## Silicon-doped crystals that contain oxygen: calculated change in volume per atom and distance to the site's neighbours

Here we look at 10 silicon-doped crystals that contain oxygen. Their change in volume per atom and distance to the site's neighbours, given in the table, come from calculations with MACE-MPA-0 carried out in MACE 0.3.16.

```
crystal      crystal structure                      defect  change in volume (%)  mean distance to neighbours (Å)
Y2O3                      Ia-3  Si-doped, cell of 40 atoms                   2.2                           2.4975
TaNbAl2N4O2                 P1  Si-doped, cell of 30 atoms                   3.2                           2.4760
Al3NO3                    R-3m  Si-doped, cell of 28 atoms                   9.9                           2.2974
ScGa2InO6                   R3  Si-doped, cell of 40 atoms                  -2.7                           1.8711
Al3GaO6                     Cm  Si-doped, cell of 30 atoms                  -0.8                           1.8576
ScInCu2O4                 P2/m  Si-doped, cell of 32 atoms                  -5.1                           1.8481
Al2O3                     R-3c  Si-doped, cell of 40 atoms                  -0.5                           1.8380
GaPbBO4                   Pnma  Si-doped, cell of 28 atoms                  -3.4                           1.8365
NbPO5                   P4/nmm  Si-doped, cell of 28 atoms                   3.0                           1.6289
KAs4ClO6                P6/mmm  Si-doped, cell of 36 atoms                   3.5                           1.5775
```

No clear connection between the change in volume per atom and the distance to the site's neighbours can be read from these values. Of all the crystals in the table, Si-doped Y2O3 has the largest distance to the site's neighbours, 2.4975 Å, and Si-doped KAs4ClO6 the smallest, 1.5775 Å.